# Change in volume per atom and distance to the site's neighbours of vanadium-doped crystals

Each row is one of 19 vanadium-doped crystals. The columns give change in volume per atom and distance to the site's neighbours. Every value was calculated with SevenNet-l3i5, using SevenNet 0.13.0.

```
crystal     crystal structure                     defect  change in volume (%)  mean distance to neighbours (Å)
HfSi2                    Fddd  V-doped, cell of 36 atoms                  −1.8                           2.8796
Cu                        fcc  V-doped, cell of 27 atoms                   1.7                           2.5873
CoSi                    P2_13  V-doped, cell of 32 atoms                   1.6                           2.5873
Co3Mo                P6_3/mmc  V-doped, cell of 24 atoms                  −1.0                           2.5261
ZrPtSi           half-Heusler  V-doped, cell of 24 atoms                  −1.8                           2.4897
TaNb2CN2                P-6m2  V-doped, cell of 24 atoms                  −1.4                           2.2424
TaNbC2                   R-3m  V-doped, cell of 28 atoms                  −1.1                           2.1959
ScTaN2               P6_3/mmc  V-doped, cell of 32 atoms                  −0.7                           2.1640
Zr3Hf2NbN6               P3m1  V-doped, cell of 48 atoms                  −0.7                           2.1615
TiGeO4                 I4_1/a  V-doped, cell of 24 atoms                  −0.1                           2.1428
Zr2SeO3                  Pmm2  V-doped, cell of 24 atoms                  −1.9                           2.0741
Ta2Nb2C3                  R3m  V-doped, cell of 28 atoms                  −0.7                           2.0558
BaSrTi2O6                I4mm  V-doped, cell of 30 atoms                  −0.5                           1.9907
Ba3HfTi2O9               Pmm2  V-doped, cell of 30 atoms                  −0.2                           1.9901
SrTiO3                 I4/mcm  V-doped, cell of 40 atoms                  −0.3                           1.9631
Li2ZrWO6                   R3  V-doped, cell of 40 atoms                  −0.9                           1.9255
TeSO6                     R-3  V-doped, cell of 32 atoms                  −0.9                           1.9151
ReWO6                  P4/mbm  V-doped, cell of 32 atoms                  −0.6                           1.9091
CaWO4                  I4_1/a  V-doped, cell of 24 atoms                  −3.4                           1.7741
```

The distance to the site's neighbours and the change in volume per atom show no clear relation in this table. The largest change in volume per atom belongs to V-doped Cu, at 1.7 %. The smallest belongs to V-doped CaWO4, at −3.4 %. The 3 crystals that contain tungsten have a mean change in volume per atom of −1.6 %. The others average −0.6 %.